## Computed band gap, ionisation energy and electron affinity for a set of films that contain zinc

Table 1 gives calculated values of band gap, ionisation energy and electron affinity for 8 films that contain zinc. The calculations used optB88-vdW and were run in SIESTA 5.4.2. The atomic positions and cell shapes had been optimised with PBEsol in advance.

| crystal | crystal structure | film | band gap (eV) | ionisation energy (eV) | electron affinity (eV) |
|---|---|---|---|---|---|
| ZnSiN2(11-20) | R3m | 4.6 Å | 1.1 | 5.631 | 4.6 |
| MgZn2P2(11-20) | – | 8 Å, Zn at the surface | 1.0 | 4.698 | 3.7 |
| MgZnPI(11-20) | P3m1 | 6.4 Å | 1.7 | 5.245 | 3.5 |
| ZnSnSb2(110) | I-42d | 4.4 Å | 0.5 | 4.831 | 4.3 |
| MgZnCdP2(11-20) | – | 8 Å, Cd at the surface | 0.4 | 4.450 | 4.0 |
| MgZnHg3Te5(100) | Imm2 | 4.5 Å | 1.8 | 5.367 | 3.5 |
| Zn4CdTe2Se3(11-20) | R3m | 8.3 Å | 1.9 | 5.531 | 3.7 |
| BaZnSO(100) | Cmcm | 5.9 Å | 2.2 | 4.358 | 2.1 |

Crystals with a larger electron affinity tend to have a smaller band gap. The trend does not hold for ZnSiN2(11-20) relative to MgZnCdP2(11-20). The electron affinity is larger for ZnSiN2(11-20) (4.6 eV) than for MgZnCdP2(11-20) (4.0 eV). The band gap of ZnSiN2(11-20) (1.1 eV) is nonetheless larger than that of MgZnCdP2(11-20) (0.4 eV). At 2.2 eV, the band gap of BaZnSO(100) is the largest in the set. At 0.4 eV, that of MgZnCdP2(11-20) is the smallest.